### Calculated density and volume per atom for crystals that contain nickel

Below are 18 crystals that contain nickel. For each, the density and volume per atom are given. The values come from PET-OMat-S calculations in UPET 0.3.1.

\begin{tabular}{lrr}
\hline
crystal & density (g/cm³) & volume per atom (Å³) \\
\hline
NiRu3 (Immm) & 11.3 & 13.3 \\
MnFeNi5Pd (Amm2) & 9.0 & 11.8 \\
Ni2Pt (Immm) & 13.8 & 12.5 \\
Li3MnNi3O8 (R-3m) & 4.5 & 9.4 \\
Ni6Sn2P (P-62m) & 8.6 & 13.4 \\
LaNi2Si (R-3m) & 6.7 & 17.5 \\
MnNiAs (Pmm2) & 7.9 & 13.3 \\
Al3CoNiPt (Amm2) & 8.4 & 12.9 \\
AlNi2 (I4/mmm) & 6.9 & 11.5 \\
TiAl2Ni (Pmc2\_1) & 4.6 & 14.4 \\
NiPdGe (P4/nmm) & 9.5 & 13.8 \\
LaNi2SiGe (Fmm2) & 7.0 & 16.9 \\
In2NiAu (C2/m) & 9.9 & 20.4 \\
CoNi5Ir2Si8 (Pm) & 7.8 & 12.8 \\
Mn2NiSeS2 (P3m1) & 5.6 & 15.5 \\
Ni4Pd3Pt4Si5 (Pm) & 10.9 & 14.1 \\
ZrNiSn (half-Heusler) & 7.7 & 19.3 \\
Fe3CoNi2P3 (Amm2) & 7.3 & 11.0 \\
\hline
\end{tabular}

Of all entries, Ni2Pt has the highest density: 13.8 g/cm³. At the other end is Li3MnNi3O8, with 4.5 g/cm³. Sorting by volume per atom gives no clear order in the density. For any crystal, density equals mean atomic mass over volume per atom. In u and Å³, the conversion factor to g/cm³ is 1.6605. For the 3 crystals that contain platinum, the density averages 11.0 g/cm³. The remaining crystals average 7.6 g/cm³.